# Table of degree of spin polarisation near the Fermi level and density of states near the Fermi level for crystals of space group P3m1 that contain sulfur

The degree of spin polarisation near the Fermi level and density of states near the Fermi level given here for 7 crystals of space group P3m1 that contain sulfur are results of vdW-DF-C09 calculations run in SIESTA. All crystal structures had previously been relaxed using PBE+D3(BJ). The mean atomic mass is given by the composition and needs no calculation.

```
crystal    mean atomic mass (u)  degree of spin polarisation (%)  DOS within 0.2 eV of the Fermi level (states/eV per atom)
V2Se3S                     61.8                            35.70                                                       0.57
VReTeS3                    76.8                            27.25                                                       0.72
V2SeS3                     46.2                            25.62                                                       0.54
ReWSeS3                    90.9                             7.01                                                       0.53
ReMoSeS3                   76.2                             6.70                                                       0.56
TaReSeS3                   90.4                             4.50                                                       0.73
TaReSe2S2                  98.2                             4.43                                                       0.73
```

Most crystals with a higher degree of spin polarisation near the Fermi level show a lower mean atomic mass. The tendency does not hold for V2Se3S and V2SeS3. Although V2Se3S has a higher degree of spin polarisation near the Fermi level, 35.70 % against 25.62 %, its mean atomic mass of 61.8 u is higher than the 46.2 u of V2SeS3. The values of degree of spin polarisation near the Fermi level span from 35.70 % for V2Se3S down to 4.43 % for TaReSe2S2. The 3 crystals that contain vanadium have a mean degree of spin polarisation near the Fermi level of 29.52 %. The others have a mean degree of spin polarisation near the Fermi level of 5.66 %.